### Computed work function, density of states near the Fermi level and surface energy of films with (010) faces

We calculate the work function, density of states near the Fermi level and surface energy of 9 films with (010) faces with PBE, using VASP 6.6.1, and collect the results in the table below.

| crystal | crystal structure | film | work function (eV) | DOS within 0.2 eV of the Fermi level (states/eV per atom) | surface energy (J/m²) |
|---|---|---|---|---|---|
| CoNiB2(010) | Amm2 | 4.4 Å | 4.822 | 0.7 | 2.8 |
| TiW(010) | Cmmm | 13.7 Å | 4.575 | 1.5 | 2.4 |
| ZrTiSi2(010) | Pmc2_1 | 5.2 Å | 3.913 | 1.2 | 2.2 |
| TiIrO4(010) | Cmmm | 13.0 Å | 5.956 | 0.5 | 0.8 |
| YNbSi4(010) | Amm2 | 5.5 Å | 4.149 | 0.8 | 1.6 |
| Ni3Te2(010) | P2_1/m | 3.8 Å | 4.661 | 0.9 | 0.7 |
| AlNiCu(010) | Imm2 | 6.6 Å | 4.355 | 0.5 | 1.8 |
| Hf3CoPd2Ge3(010) | Amm2 | 11.8 Å | 3.670 | 0.5 | 1.9 |
| WMoC(010) | Pna2_1 | 9.1 Å | 4.268 | 0.6 | 3.0 |

In this table the surface energy and the density of states near the Fermi level show no clear relation. The mean density of states near the Fermi level is 1.1 states/eV per atom among the 3 crystals that contain titanium and 0.7 states/eV per atom among the others.